Calculated elastic constant C13, transverse speed of sound, minimum optical phonon frequency and elastic constant C33 across crystals that contain carbon

The table below lists the elastic constant C13, transverse speed of sound, minimum optical phonon frequency and elastic constant C33 of 11 crystals that contain carbon, all calculated with PET-OMat-S in UPET.

\begin{tabular}{lrrrrr}
\hline
crystal & structure & C13 (GPa) & transverse speed of sound (km/s) & min. optical phonon at Γ (cm⁻¹) & C33 (GPa) \\
\hline
Ta3W2C5 & R-3m & 237.90 & 3.348 & 51.39 & 513 \\
Ta4VC5 & R-3m & 205.38 & 3.779 & 80.87 & 510 \\
TiNb2CN2 & P-3m1 & 194.59 & 4.400 & 110.61 & 407 \\
V5CN4 & I4/m & 156.94 & 4.868 & 150.75 & 616 \\
Si6GeC7 & I-4m2 & 118.59 & 6.986 & 145.63 & 366 \\
HfNb4C3 & P6\_3/mmc & 115.20 & 2.834 & 23.33 & 331 \\
HfTiC2 & P4/mmm & 110.00 & 4.198 & 213.44 & 479 \\
Zr3CN & R3c & 108.39 & 3.809 & 146.70 & 319 \\
Ti3V3Tl2C2 & P-4m2 & 107.41 & 2.538 & 86.15 & 245 \\
Ti2Si3C5 & R3m & 104.49 & 5.002 & 88.06 & 349 \\
Hf2Ti4CN & P-3m1 & 65.80 & 2.418 & 29.21 & 194 \\
\hline
\end{tabular}

The minimum optical phonon frequency ranges from 23.33 cm⁻¹ for HfNb4C3 up to 213.44 cm⁻¹ for HfTiC2. Crystals with a higher transverse speed of sound mostly have a higher minimum optical phonon frequency as well. The trend does not hold for Si6GeC7 and HfTiC2. The transverse speed of sound of Si6GeC7 (6.986 km/s) exceeds that of HfTiC2 (4.198 km/s), while the minimum optical phonon frequency of Si6GeC7 (145.63 cm⁻¹) is lower than the 213.44 cm⁻¹ of HfTiC2.